Computed substitution energy, change in volume per atom and distance to the site's neighbours for germanium-doped crystals

This table lists 14 germanium-doped crystals. For each one it gives the substitution energy, change in volume per atom and distance to the site's neighbours. All values were calculated with PBE in CP2K.

```
crystal     crystal structure                                                                defect  substitution energy (eV)  change in volume (%)  mean distance to neighbours (Å)
SnSiO4                   P2_1                                            Ge-doped, cell of 36 atoms                     -1.04                  -2.2                            1.757
AlInCdO4                  R3m                                            Ge-doped, cell of 28 atoms                      3.99                   2.0                            1.920
Al2Ga2SiO8               C2/m                                            Ge-doped, cell of 26 atoms                      2.84                   1.6                            1.922
Si5Sn                    Fmm2                                            Ge-doped, cell of 36 atoms                      0.00                   0.4                            2.450
Al2PN                    P3m1                                            Ge-doped, cell of 36 atoms                      2.19                   1.8                            2.455
Al2SbP                    R3m                                            Ge-doped, cell of 28 atoms                      0.52                  -1.9                            2.458
Al3SbAs2                I-4m2                                            Ge-doped, cell of 30 atoms                      0.92                  -1.4                            2.489
Cu3SbSe4                I-42m                                            Ge-doped, cell of 32 atoms                     -0.62                  -1.9                            2.490
GaInAs2                 P-4m2                                            Ge-doped, cell of 32 atoms                      0.88                  -0.4                            2.560
In5As2P3                  R3m                                            Ge-doped, cell of 30 atoms                      1.27                  -0.1                            2.637
CoCuSi4                  R-3m  Ge-doped, +4.5% biaxial strain in the (0001) plane, cell of 24 atoms                      0.36                   0.6                            2.661
PdRuSi4                  R-3m                                            Ge-doped, cell of 24 atoms                      0.39                   1.0                            2.739
CaAl2             cubic Laves                                            Ge-doped, cell of 24 atoms                     -0.24                  -0.3                            2.872
Lu4P2S3                 P-6m2                                            Ge-doped, cell of 27 atoms                      1.19                   1.5                            3.118
```

The distance to the site's neighbours runs from 1.757 Å for Ge-doped SnSiO4 up to 3.118 Å for Ge-doped Lu4P2S3. What about the distance to the site's neighbours and the substitution energy? In this table I don't see a clear link between them. There are 3 crystals here that contain oxygen. On average their distance to the site's neighbours is 1.866 Å, against 2.630 Å for the remaining ones. Compare Ge-doped Si5Sn and Ge-doped Al2PN. The distance to the site's neighbours is almost the same, 2.450 Å and 2.455 Å. The substitution energy isn't: 0.00 eV against 2.19 eV.

These are neutral defects. Any atom added or removed comes from or goes to the pure element.